### Calculated minimum direct gap, density and mean nearest-neighbour distance of crystals that contain niobium

We calculated the minimum direct gap, density and mean nearest-neighbour distance of 12 crystals that contain niobium with r2SCAN as implemented in VASP 6.6.1, and the table that follows reports the values obtained. The mean atomic mass listed for each crystal follows from its formula alone and does not come from the calculations.

\begin{tabular}{lrrrr}
\hline
crystal & minimum direct gap (eV) & density (g/cm³) & mean atomic mass (u) & mean nearest-neighbour distance (Å) \\
\hline
Lu2NbAlO7 (Cm) & 4.59 & 6.2 & 52.9 & 1.8780 \\
YNbO4 (Imm2) & 4.51 & 3.1 & 41.0 & 1.9414 \\
YNbSiGeO8 (I-4m2) & 3.46 & 4.9 & 34.2 & 1.7635 \\
CaNbVO6 (Cm) & 2.89 & 4.0 & 31.1 & 1.8538 \\
NbGaO4 (P2\_1/c) & 2.71 & 6.3 & 37.8 & 1.9938 \\
Rb2TaNbO6 (Fm-3m) & 2.12 & 6.8 & 54.1 & 2.1870 \\
RbKNb2O6 (P4/mmm) & 1.92 & 5.2 & 40.6 & 2.1749 \\
NbCu3S2O2 (Cmm2) & 1.88 & 4.2 & 47.5 & 2.1044 \\
NbRhGe (half-Heusler) & 1.29 & 8.5 & 89.5 & 2.5724 \\
TaNbS5 (P2\_1/m) & 1.24 & 3.6 & 62.0 & 2.2572 \\
NbCu3Se4 (I-42m) & 0.51 & 5.7 & 74.9 & 2.4130 \\
LaNbSe4 (C2/c) & 0.41 & 5.6 & 91.3 & 2.5963 \\
\hline
\end{tabular}

The calculated mean nearest-neighbour distance reaches its largest value for LaNbSe4, namely 2.5963 Å, and its smallest for YNbSiGeO8, namely 1.7635 Å. The minimum direct gap and the mean nearest-neighbour distance broadly move in opposite directions, so that crystals whose minimum direct gap is larger usually have a smaller mean nearest-neighbour distance. One pair that departs from this trend is Lu2NbAlO7 and YNbSiGeO8. Although the minimum direct gap of Lu2NbAlO7 is larger (4.59 eV compared with 3.46 eV), its mean nearest-neighbour distance of 1.8780 Å is larger than the 1.7635 Å found for YNbSiGeO8.